The maximum shift of a host atom and defect formation energy of point defects in crystals that contain nitrogen

Below are the maximum shift of a host atom and defect formation energy of 9 point defects in crystals that contain nitrogen. All values come from calculations with PET-OMat-S in UPET 0.3.1.

| crystal | crystal structure | defect | max. shift of a host atom (Å) | defect formation energy (eV) |
|---|---|---|---|---|
| Nb3CN2 | P-6m2 | C vacancy, cell of 23 atoms | 0.03 | 2.121 |
| YSc2InN4 | I-4m2 | Y-on-In antisite, cell of 32 atoms | 0.03 | -4.136 |
| Hf4CN3 | Pm-3m | Hf vacancy (next to 6 N), cell of 31 atoms | 0.08 | 2.399 |
| Al3Ga2InN6 | Cm | N vacancy (site 2 of 6), cell of 35 atoms | 0.08 | 3.682 |
| HfTi2N2O | I4mm | Ti-on-Hf antisite, cell of 30 atoms | 0.09 | -0.099 |
| Sn3N4 | P31c | N vacancy (site 4 of 4), cell of 27 atoms | 0.11 | 1.365 |
| Sc2InN3 | Immm | Sc vacancy, cell of 29 atoms | 0.17 | 8.672 |
| GaAlN2 | P3m1 | Ga vacancy (site 2 of 2), cell of 31 atoms | 0.17 | 6.862 |
| Si3Sn3N8 | Pm | Xe interstitial, cell of 29 atoms | 0.39 | 3.897 |

On the whole, the defect formation energy and the maximum shift of a host atom rise together: where the defect formation energy is higher, the maximum shift of a host atom is mostly larger too. Not every pair follows the tendency. The N vacancy in Al3Ga2InN6 has the higher defect formation energy (3.682 eV, compared with 1.365 eV for the N vacancy in Sn3N4), yet its maximum shift of a host atom is smaller (0.08 Å, compared with 0.11 Å).

All defects are taken as neutral. Their energies refer to atoms exchanged with the pure elements.